# Density of states near the Fermi level and distance to the site's neighbours of point defects in crystals that contain aluminium

For 18 point defects in crystals that contain aluminium, the density of states near the Fermi level and distance to the site's neighbours listed here come from calculations with HSE06, carried out in the unnamed code.

| crystal | crystal structure | defect | DOS within 0.4 eV of the Fermi level (states/eV per atom) | mean distance to neighbours (Å) |
|---|---|---|---|---|
| Nb2AlC | P6_3/mmc | 12.5% Sn | 0.29 | 3.004 |
| Ti3AlC | Pm-3m | Sn-doped, cell of 35 atoms | 0.47 | 2.982 |
| Ti2AlC | P6_3/mmc | 12.5% Sn | 0.27 | 2.981 |
| Ti4AlRu5 | P4/mmm | 25% Hf | 0.18 | 2.893 |
| TiAl | P4/mmm | Hf-doped, cell of 32 atoms | 0.60 | 2.880 |
| NbAl3 | I4/mmm | Sn-doped, cell of 36 atoms | 0.11 | 2.874 |
| Al5Mo | R-3c | W-doped, cell of 48 atoms | 0.21 | 2.774 |
| AlCu | C2/m | 5% Hg | 0.19 | 2.764 |
| Al | Immm | Ir-doped, cell of 48 atoms | 0.35 | 2.757 |
| La2MgZn3Al4 | P-4m2 | Sn-doped, cell of 30 atoms | 0.27 | 2.738 |
| AlPt | P2_13 | Ga-doped, cell of 32 atoms | 0.16 | 2.735 |
| AlAs | NiAs type | Sn-doped, cell of 36 atoms | 0.12 | 2.733 |
| Sr3NbAl2O9 | P-3m1 | 16.7% La | 0.24 | 2.711 |
| Al3Ir | P6_3/mmc | 25% Pt | 0.14 | 2.683 |
| TiAl5Ru6 | Cmmm | Cd-doped, cell of 36 atoms | 0.55 | 2.658 |
| AlCo2Si2 | P-3m1 | Pt-doped, cell of 30 atoms | 0.20 | 2.552 |
| Al4Ni3Rh | P4/mmm | Mn-doped, cell of 32 atoms | 0.34 | 2.451 |
| AlCo | CsCl type | Ni-doped, cell of 32 atoms | 0.29 | 2.450 |

No consistent relation between the distance to the site's neighbours and the density of states near the Fermi level emerges from these values. A mean density of states near the Fermi level of 0.41 states/eV per atom for the 5 crystals that contain titanium stands against 0.22 states/eV per atom for all the others.